**Table: surface energy and mean nearest-neighbour distance for films that contain zinc**

We look at 12 films that contain zinc in this table. The columns hold the surface energy and mean nearest-neighbour distance. Every value was calculated with UPET 0.3.1 using PET-OMat-S.

| crystal | crystal structure | film | surface energy (J/m²) | mean nearest-neighbour distance (Å) |
|---|---|---|---|---|
| ZnCdTe2(11-20) | R3m | 4.5 Å | 0.15 | 2.6555 |
| Mn2ZnAl(110) | P4/mmm | 7.7 Å | 1.67 | 2.5982 |
| TiZn2Ni2Au(110) | P4mm | 8.4 Å | 1.40 | 2.5151 |
| ZnNi(110) | P4/mmm | 7.5 Å | 1.60 | 2.4834 |
| ZnGeAs2(110) | I-42d | 10.2 Å | 0.56 | 2.4518 |
| MnZnSe2(11-20) | P3m1 | 4.0 Å | 0.28 | 2.4310 |
| Zn2TeS(11-20) | R3m | 4.0 Å | 0.15 | 2.3632 |
| Zn5Se2S3(100) | C2 | 17.3 Å | 0.72 | 2.3371 |
| MgZn2CdS4(010) | Cm | 3.9 Å | 0.31 | 2.3152 |
| Zn5SeS4(11-20) | R3m | 5.7 Å | 0.39 | 2.3097 |
| ZnCuS4(001) | P2_1/c | 8.9 Å | 0.16 | 2.1862 |
| ZnWO4(001) | P2/c | 7.4 Å | 1.11 | 1.9004 |

Which crystal has the largest mean nearest-neighbour distance? It is ZnCdTe2(11-20), at 2.6555 Å. The smallest belongs to ZnWO4(001), at 1.9004 Å. Look at the surface energy and mean nearest-neighbour distance columns side by side. No clear trend appears in this set.